### Crystals of space group R3m that contain sulfur compared by volume per atom and formation energy

The table lists the volume per atom and formation energy of 9 crystals of space group R3m that contain sulfur. All values were calculated with PBEsol+D3 in SIESTA.

| crystal | volume per atom (Å³) | formation energy (eV/atom) |
|---|---|---|
| BiSbS3 | 23.852 | -0.45 |
| ZnCd3SeS3 | 23.205 | -0.72 |
| In2SeS | 27.017 | -0.58 |
| Al4Se3S | 23.731 | -0.75 |
| Zn5Se2S3 | 20.312 | -0.69 |
| Cd5Se2S3 | 25.703 | -0.63 |
| Hg5Se2S3 | 26.466 | -0.20 |
| MgZn4SeS4 | 20.348 | -0.91 |
| Ga2SeS | 22.515 | -0.67 |

The volume per atom ranges from 20.312 Å³ for Zn5Se2S3 to 27.017 Å³ for In2SeS. In most cases, a higher formation energy goes with a larger volume per atom. Zn5Se2S3 and Al4Se3S go against this trend. The formation energy of Zn5Se2S3 is higher (-0.69 eV/atom against -0.75 eV/atom). Yet its volume per atom is smaller: 20.312 Å³ against 23.731 Å³. The 3 crystals that contain zinc have a mean volume per atom of 21.288 Å³. The others have a mean of 24.881 Å³. In the series Zn5Se2S3 20.312 Å³, Cd5Se2S3 25.703 Å³, Hg5Se2S3 26.466 Å³, one element moves down its group. The volume per atom rises at each step.